Computed mean nearest-neighbour distances of crystals of space group P6/mmm that contain palladium

For 6 crystals of space group P6/mmm that contain palladium, the mean nearest-neighbour distances given below were computed with UPET at the PET-MAD-S 1.6 level. Values of the mean atomic mass follow from the formula of each crystal and are not calculation results.

<table>
<tr><th>crystal</th><th>mean atomic mass (u)</th><th>mean nearest-neighbour distance (Å)</th></tr>
<tr><td>BaPd5</td><td>111.57</td><td>2.789</td></tr>
<tr><td>PdSn</td><td>112.56</td><td>2.780</td></tr>
<tr><td>SrPd5</td><td>103.29</td><td>2.764</td></tr>
<tr><td>LaPd5</td><td>111.83</td><td>2.757</td></tr>
<tr><td>La2Al3Ga3Pd4</td><td>82.80</td><td>2.715</td></tr>
<tr><td>Li2Pd</td><td>40.10</td><td>2.510</td></tr>
</table>

Crystals with a higher mean atomic mass tend to have a larger mean nearest-neighbour distance. One departure from the trend concerns PdSn and BaPd5: the mean atomic mass of PdSn is higher (112.56 u versus 111.57 u), yet its mean nearest-neighbour distance (2.780 Å) is smaller than that of BaPd5 (2.789 Å). The largest mean nearest-neighbour distance in the table, 2.789 Å, belongs to BaPd5, and the smallest, 2.510 Å, to Li2Pd.